Calculations with r2SCAN in VASP supplied the effective electron mass, longitudinal speed of sound, transverse speed of sound and density of the 9 crystals of four elements shown in the table.

| crystal | electron mass (mₑ) | longitudinal speed of sound (km/s) | transverse speed of sound (km/s) | density (g/cm³) |
|---|---|---|---|---|
| In2Ag2Te3Se (C2) | 0.06 | 3.285 | 1.6 | 5.8 |
| Mg2AlCuTe4 (I-42m) | 0.18 | 3.958 | 2.0 | 4.4 |
| Al2In2SbAs3 (Pm) | 0.07 | 4.689 | 2.6 | 4.8 |
| Al2CuAsSe2 (I-4m2) | 0.21 | 5.211 | 2.8 | 4.4 |
| MgSn3C4N8 (R-3m) | 0.56 | 5.240 | 2.5 | 3.8 |
| Th2SiGeO8 (I-4m2) | 0.73 | 6.054 | 2.9 | 6.9 |
| Ba2TiSnO6 (P4mm) | 0.52 | 6.530 | 3.9 | 6.5 |
| Hf2SiSnO8 (Pmmm) | 0.48 | 7.049 | 3.7 | 7.8 |
| Sc2AlInN4 (P2/m) | 0.53 | 8.527 | 5.0 | 5.4 |

The transverse speed of sound ranges from 1.6 km/s for In2Ag2Te3Se to 5.0 km/s for Sc2AlInN4. The transverse speed of sound and the longitudinal speed of sound tend to rise together in this table. Al2In2SbAs3 has a higher transverse speed of sound than MgSn3C4N8 (2.6 km/s against 2.5 km/s), yet its longitudinal speed of sound is lower, at 4.689 km/s against 5.240 km/s.